Listed below are 8 crystals of space group R-3m with their formation energy and Young's modulus, all calculated with PBE in the unnamed plane-wave code.

```
crystal     formation energy (eV/atom)  Young's modulus (GPa)
TiTaN2                           −1.31                 411.77
Mg3Zn2O5                         −2.12                 216.91
Mg3ZnSn2O8                       −2.02                 161.07
MgZn3Sn2O8                       −1.60                 138.18
CoPtSi4                          −0.46                 132.75
GaIn3Cd2O8                       −1.47                 125.49
Li4GaBSb2                         0.00                  56.34
CuAg3O2                          −0.19                   8.59
```

TiTaN2 has the highest Young's modulus in the table, at 411.77 GPa, and CuAg3O2 the lowest, at 8.59 GPa. Across the table, Young's modulus mostly falls as formation energy increases, so a higher formation energy tends to mean a lower Young's modulus. TiTaN2 and Mg3ZnSn2O8 run against this tendency: TiTaN2 has the higher formation energy of the two (−1.31 eV/atom against −2.02 eV/atom), yet its Young's modulus is higher (411.77 GPa against 161.07 GPa). These calculations leave open whether each crystal can be made. Some are known only on paper.